Here we have 16 crystals of space group P-1, and for each one the density, band gap and mean nearest-neighbour distance were calculated with PBEsol, using VASP 6.6.1.

| crystal | density (g/cm³) | band gap (eV) | mean nearest-neighbour distance (Å) |
|---|---|---|---|
| Li2VWO4 | 7.59 | 0.0 | 2.03 |
| CuWO4 | 7.81 | 0.0 | 1.85 |
| FeCuPt2F12 | 6.00 | 0.0 | 1.96 |
| KHg | 5.55 | 0.0 | 3.24 |
| CuIr | 15.66 | 0.0 | 2.43 |
| Sr4HfNb3O12 | 6.38 | 0.0 | 2.13 |
| Fe2SbAsS2 | 6.89 | 0.5 | 2.26 |
| ZnSn3O4 | 5.88 | 0.8 | 2.09 |
| V2AlBiO8 | 5.75 | 1.8 | 1.80 |
| ZrHfTi2O8 | 5.98 | 2.2 | 1.97 |
| Zr2HfTiO8 | 6.18 | 2.5 | 2.01 |
| ZrHfGe2O8 | 6.88 | 2.6 | 1.92 |
| NbAlO4 | 4.22 | 2.7 | 1.80 |
| CaMg5W2O12 | 5.52 | 2.7 | 1.96 |
| LiGaMo2O8 | 4.29 | 3.3 | 1.81 |
| Al2PO5 | 3.51 | 3.5 | 1.67 |

On the whole, the higher the density, the smaller the band gap, as a rule rather than without fail. Compare ZrHfGe2O8 with KHg. The density is higher for ZrHfGe2O8 (6.88 g/cm³ against 5.55 g/cm³), but the band gap of ZrHfGe2O8 is larger (2.6 eV against 0.0 eV).

Likewise, if you compare Fe2SbAsS2 with FeCuPt2F12, you find that the density of Fe2SbAsS2 is higher, at 6.89 g/cm³ versus 6.00 g/cm³, but the band gap of Fe2SbAsS2 (0.5 eV) is larger than that of FeCuPt2F12 (0.0 eV). Of the crystals here, 3 contain copper. Their mean band gap is 0.0 eV, against 1.7 eV for the others. With densities of 6.89 g/cm³ and 6.88 g/cm³, Fe2SbAsS2 and ZrHfGe2O8 are practically level, while their band gaps, 0.5 eV and 2.6 eV, differ clearly.